### Lattice parameter a, minimum direct gap and extinction coefficient at 193 nm of crystals of space group I-42m

The table holds calculated lattice parameter a, minimum direct gap and extinction coefficient at 193 nm. It covers 7 crystals of space group I-42m. The calculations used PBEsol in GPAW 26.7.0.

<table>
<tr><th>crystal</th><th>a (Å)</th><th>minimum direct gap (eV)</th><th>extinction coefficient at 193 nm</th></tr>
<tr><td>CdCu2SiSe4</td><td>5.6922</td><td>0.3</td><td>2.069</td></tr>
<tr><td>Zr3HfO8</td><td>5.0557</td><td>4.1</td><td>0.961</td></tr>
<tr><td>CdCu2SiTe4</td><td>6.0837</td><td>0.4</td><td>2.231</td></tr>
<tr><td>ZnCu2GeS4</td><td>5.2652</td><td>0.4</td><td>1.980</td></tr>
<tr><td>Li2GaInS4</td><td>5.4190</td><td>2.0</td><td>1.757</td></tr>
<tr><td>ZrZnCu2Se4</td><td>5.7020</td><td>0.8</td><td>1.640</td></tr>
<tr><td>GaInAg2S4</td><td>5.5075</td><td>0.3</td><td>1.819</td></tr>
</table>

There is a negative tendency. Where the minimum direct gap is larger, the extinction coefficient at 193 nm is mostly lower. Not every pair fits. For CdCu2SiTe4 the minimum direct gap is 0.4 eV and the extinction coefficient at 193 nm is 2.231. For GaInAg2S4 they are 0.3 eV and 1.819. The extinction coefficient at 193 nm of CdCu2SiTe4 is higher, although its minimum direct gap is larger. Split the table. The 4 crystals that contain copper average 1.980 in extinction coefficient at 193 nm. The others average 1.512.